Calculations with PBE in Quantum ESPRESSO supply the Fermi velocity and density of states near the Fermi level of the 8 crystals that contain antimony gathered in the following table. As for the mean atomic mass, it follows from the formula and involves no calculation.

```
crystal     structure  mean atomic mass (u)  mean Fermi velocity (×10⁵ m/s)  DOS within 0.2 eV of the Fermi level (states/eV per atom)
NbCoSb   half-Heusler                 91.20                            2.08                                                       1.44
TiZnSbN          P3m1                 62.25                            2.39                                                       0.56
HfZnSb   half-Heusler                121.88                            3.15                                                       1.29
HgMoSbN          P3m1                108.08                            4.52                                                       0.50
AlNi2Sb          P4mm                 66.53                            5.04                                                       0.42
AlSb         P6_3/mmc                 74.37                            5.37                                                       0.62
NiAuSb2         P-3m1                124.80                            6.53                                                       0.45
CuAuSb2         P-3m1                126.01                            7.97                                                       0.44
```

The Fermi velocity ranges from 2.08 ×10⁵ m/s for NbCoSb to 7.97 ×10⁵ m/s for CuAuSb2. As a rule, the density of states near the Fermi level tends to be lower where the Fermi velocity is higher. An exception appears with AlSb and HgMoSbN. Although AlSb has the higher Fermi velocity (5.37 ×10⁵ m/s against 4.52 ×10⁵ m/s), its density of states near the Fermi level of 0.62 states/eV per atom is higher than the 0.50 states/eV per atom of HgMoSbN. A further exception is found for NiAuSb2 and AlNi2Sb. NiAuSb2 has the higher Fermi velocity (6.53 ×10⁵ m/s against 5.04 ×10⁵ m/s), yet its density of states near the Fermi level of 0.45 states/eV per atom is higher than the 0.42 states/eV per atom of AlNi2Sb.